Lattice parameter c, bulk modulus and volume per atom calculated for crystals of space group R3m that contain chlorine

We calculated the lattice parameter c, bulk modulus and volume per atom of 6 crystals of space group R3m that contain chlorine with PET-MAD-S 1.6+D3(BJ) in UPET 0.3.1. The table gives the values.

| crystal | c (Å) | bulk modulus (GPa) | volume per atom (Å³) |
|---|---|---|---|
| KLaBr3Cl | 25.655 | 22 | 33.358 |
| KLaBr2Cl2 | 24.871 | 24 | 32.215 |
| KLaBrCl3 | 24.156 | 24 | 31.027 |
| CdHgPCl | 20.791 | 35 | 27.333 |
| AgBiPCl | 20.789 | 51 | 23.122 |
| BaCaNCl | 21.383 | 52 | 22.636 |

Crystals with a higher bulk modulus mostly had a smaller volume per atom. Averaged over the 3 crystals that contain potassium, the bulk modulus was 23 GPa. For the other crystals, the mean was 46 GPa.